## Density, volume per atom and Young's modulus of crystals of two elements from calculation

Calculations with vdW-DF-cx in SIESTA provided the density, volume per atom and Young's modulus of the 10 crystals of two elements listed here.

```
crystal   structure  density (g/cm³)  volume per atom (Å³)  Young's modulus (GPa)
SeS              C2            4.090                22.538                   48.0
InP         WC type            5.543                21.838                   61.4
SnTe      rock salt            6.346                32.227                   65.8
HfSe2     CdI2 type            7.663                24.300                   70.2
ZrSe2     CdI2 type            5.611                24.581                   70.2
NbS2      CdI2 type            4.707                18.467                   96.9
Fe3Pt    Cu3Au type           12.101                12.440                  123.8
CuIr        WC type           16.115                13.177                  244.2
TaRh3    Cu3Au type           14.136                14.380                  425.5
TaIr3    Cu3Au type           21.320                14.752                  563.5
```

The density and the Young's modulus tend to rise together: a higher density usually comes with a higher Young's modulus. The tendency fails for SnTe and NbS2. Although SnTe has the higher density, 6.346 g/cm³ against 4.707 g/cm³, its Young's modulus of 65.8 GPa is lower than the 96.9 GPa of NbS2. Of the crystals listed, TaIr3 has the highest Young's modulus (563.5 GPa) and SeS the lowest (48.0 GPa).